Table of longitudinal speed of sound, Young's modulus and electronic permittivity for crystals of space group P3m1

Here we collect calculated longitudinal speed of sound, Young's modulus and electronic permittivity for 7 crystals of space group P3m1. The calculations used PBE and were run in the unnamed plane-wave code.

| crystal | longitudinal speed of sound (km/s) | Young's modulus (GPa) | electronic relative permittivity |
|---|---|---|---|
| CsTlSnF6 | 1.8 | 13.98 | 2.302 |
| Mg6TeSe5 | 4.4 | 40.14 | 4.851 |
| ScAlP2 | 6.3 | 48.88 | 8.771 |
| ScAl3Ga2N6 | 8.4 | 225.36 | 5.467 |
| GaAlN2 | 8.5 | 277.84 | 5.209 |
| Al2GaN3 | 9.0 | 284.49 | 5.021 |
| AlBN2 | 11.5 | 358.50 | 4.806 |

Here the longitudinal speed of sound and the Young's modulus put the crystals in precisely the same order.